Band gaps for a set of crystals of space group P3m1 that contain sulfur

Calculations with SIESTA 5.4.2 at the RPBE level have now been completed for 7 crystals of space group P3m1 that contain sulfur, and the table gives their band gaps. Before these calculations, all structures were relaxed with PBEsol. As for the mean atomic mass, it is given by the formula rather than computed.

\begin{tabular}{lrr}
\hline
crystal & band gap (eV) & mean atomic mass (u) \\
\hline
Mg5HgS6 & 1.80 & 42.9 \\
ZnS & 2.73 & 48.7 \\
MgZn3S4 & 2.85 & 43.6 \\
Cd5HgS6 & 1.11 & 79.6 \\
TaMoCS & 0.00 & 80.2 \\
ZnHgSeS & 0.23 & 94.3 \\
Zn5HgS6 & 1.39 & 60.0 \\
\hline
\end{tabular}

In general, the band gap is smaller where the mean atomic mass is higher, with some exceptions. For ZnS and Mg5HgS6, things go the other way: ZnS leads in mean atomic mass with 48.7 u against 42.9 u, but its band gap is larger, at 2.73 eV compared with 1.80 eV.